Values of volume per atom and maximum atomic spin moment in crystals that contain oxygen

For 12 crystals that contain oxygen, the volume per atom and maximum atomic spin moment were calculated with PBE+U in VASP and are given below. The column for mean atomic mass is derived from the formula alone. Not all of these crystals are necessarily accessible in practice. Some have so far only been computed.

```
crystal      structure  volume per atom (Å³)  max. spin moment of an atom (μB)  mean atomic mass (u)
ScMnBO4         Pmc2_1                  11.1                               4.6                  25.0
MnNi2Sn3O9        C2/c                  11.9                               4.6                  44.8
V2Mn3CuO9         P3c1                  11.2                               4.5                  31.6
LiGa3Fe2O8        Pmna                  10.5                               4.3                  32.6
Ti2FeAs2O10     P2_1/c                  13.2                               3.8                  30.8
Mn2CdO5           Cmcm                  12.4                               3.4                  37.8
Ba2CoRuO6         P3m1                  13.6                               2.9                  53.1
Ba3CrRuO7         I4mm                  14.5                               2.8                  56.4
KCr4O8            I4/m                  11.4                               2.6                  28.9
Li3CoAs2O8      P2_1/c                  11.1                               2.0                  25.5
BaTa2V2O9       Cmc2_1                  14.1                               1.9                  53.2
SrV4O8            C2/m                  14.4                               1.9                  32.3
```

Where the volume per atom is larger, the mean atomic mass is usually higher too. KCr4O8 and LiGa3Fe2O8 do not follow this: KCr4O8 has the larger volume per atom (11.4 Å³ against 10.5 Å³), but its mean atomic mass is lower (28.9 u against 32.6 u). SrV4O8 versus MnNi2Sn3O9 is a further counterexample: the volume per atom is larger for SrV4O8 (14.4 Å³ against 11.9 Å³), whereas the mean atomic mass is lower for SrV4O8 (32.3 u against 44.8 u). Splitting the table into the 3 crystals that contain barium and the rest gives mean volumes per atom of 14.1 Å³ and 11.9 Å³.